Work function and surface energy across a set of films with (10-11) faces

This table covers 11 films with (10-11) faces. For each crystal it gives work function and surface energy. The values come from r2SCAN calculations run in the unnamed plane-wave code.

| crystal | crystal structure | film | work function (eV) | surface energy (J/m²) |
|---|---|---|---|---|
| ZrO(10-11) | P-62m | 7.8 Å | 3.156 | 1.7 |
| MgB2(10-11) | P6/mmm | 12.7 Å | 3.531 | 1.9 |
| Ta2N(10-11) | P-31m | 10.0 Å | 3.619 | 3.1 |
| Ti3Sn(10-11) | P6_3/mmc | 3.4 Å | 3.778 | 1.9 |
| Ti(10-11) | P6/mmm | 20.5 Å | 4.012 | 2.2 |
| Ta6V7(10-11) | R-3m | 8.5 Å | 4.049 | 2.9 |
| Ag(10-11) | P6_3/mmc | 6.6 Å | 4.411 | 1.0 |
| VB2(10-11) | P6/mmm | 15.6 Å | 4.691 | 2.2 |
| Pd4Mo(10-11) | R-3m | 7.1 Å | 4.783 | 2.0 |
| PtAs2(10-11) | P-3m1 | 15.7 Å | 4.795 | 0.6 |
| Ir3W(10-11) | P6_3/mmc | 9.7 Å | 4.901 | 3.5 |

No clear tendency links the work function to the surface energy in these data. For Pd4Mo(10-11) the work function is 4.783 eV, and for PtAs2(10-11) it is 4.795 eV. These are close. The surface energy is 2.0 J/m² and 0.6 J/m², which is a clear difference.